## Overview of lattice thermal conductivity at 300 K and minimum direct gap in crystals of three elements

This table lists the lattice thermal conductivity at 300 K and minimum direct gap of 9 crystals of three elements, as calculated with PBEsol in VASP 6.6.1.

| crystal | lattice thermal conductivity at 300 K (W/(m K)) | minimum direct gap (eV) |
|---|---|---|
| ScGaN2 (Pmc2_1) | 38.6 | 2.53 |
| Ga3AlAs4 (Amm2) | 29.9 | 0.65 |
| Zn4SeS3 (Pmm2) | 19.7 | 1.73 |
| LiAlO2 (P4_12_12) | 17.1 | 4.63 |
| Al3InSb4 (Pmm2) | 15.7 | 0.92 |
| Zn3CdTe4 (Pmm2) | 7.5 | 0.99 |
| BaZn2P2 (P-3m1) | 6.2 | 0.80 |
| K2PdS2 (Immm) | 3.1 | 1.61 |
| Na2BrCl (P4/mmm) | 2.3 | 4.47 |

Across the table, knowing the lattice thermal conductivity at 300 K of a crystal says little about its minimum direct gap.